I calculated the work function and mean nearest-neighbour distance of 10 sheets that contain titanium with PBEsol in Quantum ESPRESSO 7.5, and the table below lists the results.

| crystal | work function (eV) | mean nearest-neighbour distance (Å) |
|---|---|---|
| TiReS4 | 5.8 | 2.371 |
| TiSnSe4 | 5.8 | 2.581 |
| TiS2 | 5.8 | 2.402 |
| Ti2SeS3 | 5.6 | 2.414 |
| HfTiSe2S2 | 5.5 | 2.488 |
| TiSe2 | 5.3 | 2.532 |
| Zr3TiSe8 | 5.3 | 2.608 |
| TiTeSe | 5.2 | 2.614 |
| TiTeS | 5.1 | 2.516 |
| TiTe2 | 4.8 | 2.744 |

Mean work function: 5.0 eV over the 3 crystals that contain tellurium, 5.6 eV over the rest. Crystals with a larger work function mostly have a smaller mean nearest-neighbour distance, though not without exceptions. TiSnSe4 does not fit this: its work function is larger than that of HfTiSe2S2 (5.8 eV against 5.5 eV), yet its mean nearest-neighbour distance is larger (2.581 Å against 2.488 Å).